Electron affinity, maximum atomic spin moment, surface energy and mean nearest-neighbour distance across films that contain manganese

For 9 films that contain manganese we have calculated the electron affinity, maximum atomic spin moment, surface energy and mean nearest-neighbour distance with PBE, using VASP 6.6.1, and the results are collected in the following table.

```
crystal,crystal structure,film,electron affinity (eV),max. spin moment of an atom (μB),surface energy (J/m²),mean nearest-neighbour distance (Å)
VMnO4(001),P2_1/c,4.9 Å,5.5,3.510,0.64,1.772
MgMnS2(010),Cm,5.5 Å,4.2,4.335,0.61,2.393
LiMnAsO4(100),I-4,7.5 Å,4.5,4.418,0.51,1.784
MnCdS2(11-20),R3m,4.1 Å,4.2,4.269,0.33,2.374
Mn2TeS(11-20),R3m,4.2 Å,4.4,4.355,0.27,2.437
MnCdSe2(11-20),R3m,4.3 Å,4.2,4.303,0.27,2.509
Na2MnCl4(010),Pbam,18.1 Å,3.4,4.465,0.22,2.593
MnCdTe2(11-20),R3m,4.6 Å,4.1,4.303,0.22,2.706
MnZnTeO(11-20),P3m1,7.8 Å,4.0,4.396,-0.23,2.126
```

The electron affinity ranges from 3.4 eV for Na2MnCl4(010) up to 5.5 eV for VMnO4(001). The table suggests that the electron affinity generally follows the surface energy: crystals whose surface energy is higher mostly have an electron affinity that is larger too. MgMnS2(010) is one case that doesn't fit. Its surface energy of 0.61 J/m² is higher than the 0.27 J/m² of Mn2TeS(11-20). Its electron affinity of 4.2 eV is smaller than the 4.4 eV of Mn2TeS(11-20). Among the crystals, 3 contain oxygen. Their electron affinity averages 4.7 eV, and that of the others averages 4.1 eV.